I calculated the transverse speed of sound and mean nearest-neighbour distance for 11 crystals that contain arsenic with PET-OMat-S+D3(BJ), using UPET 0.3.1, and put the results in the table below.

```
crystal,structure,transverse speed of sound (km/s),mean nearest-neighbour distance (Å)
AlGa5As2P4,Cm,3.3,2.3721
AlGa2AsP2,Cm,3.4,2.3724
Al2AsP,Cm,3.7,2.3837
Ga3SbAsP,Cm,2.7,2.4392
Al2GaAs3,Cc,3.1,2.4548
Ga3InAs4,P-4m2,2.5,2.4912
Al3In3Sb2As3P,P31m,2.4,2.5107
Ga2CdSnAs4,I-42m,2.1,2.5209
Ga5Sb4As,I-4,2.4,2.5633
Bi3As5Te6,Pm,1.7,2.7993
Bi5As3Te6,Pm,1.5,2.9140
```

- Broadly, the crystals with a larger mean nearest-neighbour distance are the ones with a lower transverse speed of sound, though there are exceptions.
- One exception is Al2AsP compared with AlGa5As2P4: the mean nearest-neighbour distance of Al2AsP is larger (2.3837 Å against 2.3721 Å), but its transverse speed of sound is higher, at 3.7 km/s against 3.3 km/s.
- The 5 crystals that contain aluminium have a mean transverse speed of sound of 3.2 km/s. The rest come to 2.1 km/s.